Point defects in crystals that contain selenium: maximum shift of a host atom and defect formation energy

Each row of the table is one of 15 point defects in crystals that contain selenium. The columns give the maximum shift of a host atom and defect formation energy. All entries were obtained with PBE+D3(BJ) in GPAW 26.7.0.

| crystal | crystal structure | defect | max. shift of a host atom (Å) | defect formation energy (eV) |
|---|---|---|---|---|
| TaSeS | P6_3mc | H interstitial, cell of 25 atoms | 0.1 | 0.4 |
| Nb2Se3S | P3m1 | Se vacancy (site 3 of 3), cell of 23 atoms | 0.4 | 2.4 |
| Sn2SeS3 | P3m1 | Sn vacancy (next to 6 S), −1% biaxial strain in the (0001) plane, cell of 23 atoms | 1.0 | 3.5 |
| TiSn2Se2S4 | P-3m1 | Ti vacancy, cell of 35 atoms | 0.1 | 7.0 |
| SnSeS | P3m1 | O interstitial, cell of 25 atoms | 0.6 | -0.6 |
| Ga8TeSe7 | P3m1 | Ga vacancy (site 1 of 8), cell of 47 atoms | 1.2 | 2.6 |
| ZrSeS | P-6m2 | Zr vacancy (next to 6 S), cell of 23 atoms | 0.5 | 6.6 |
| HfSeS | P3m1 | S interstitial, cell of 28 atoms | 1.1 | 1.5 |
| Hf2Se3S | P-3m1 | S-on-Se antisite (site 1 of 3), cell of 36 atoms | 0.0 | -0.6 |
| TiSnSeS3 | P3m1 | Sn interstitial, cell of 25 atoms | 0.4 | 0.5 |
| Mo4Te3SeS4 | P3m1 | S vacancy (site 2 of 4), cell of 35 atoms | 0.1 | 3.7 |
| Nb2TeSe3 | P3m1 | Se vacancy (site 1 of 3), +1% biaxial strain in the (0001) plane, cell of 23 atoms | 0.5 | 2.7 |
| WMo3Se5S3 | P3m1 | S vacancy (site 3 of 3), cell of 35 atoms | 0.1 | 3.5 |
| TiSn3Se8 | P2/m | Sn vacancy (site 1 of 2), cell of 23 atoms | 0.6 | 2.8 |
| BiSe | P-3m1 | C interstitial, cell of 37 atoms | 0.7 | 4.4 |

The defect formation energies and the maximum shifts of a host atom of these crystals appear unrelated. Sorted by maximum shift of a host atom, the table starts with the S-on-Se antisite in Hf2Se3S at 0.0 Å. It ends with the Ga vacancy in Ga8TeSe7 at 1.2 Å. Taken together, the 11 crystals that contain sulfur average 0.4 Å in maximum shift of a host atom. The remaining crystals average 0.8 Å.

All defects are taken as neutral. Atoms are exchanged with the pure elements.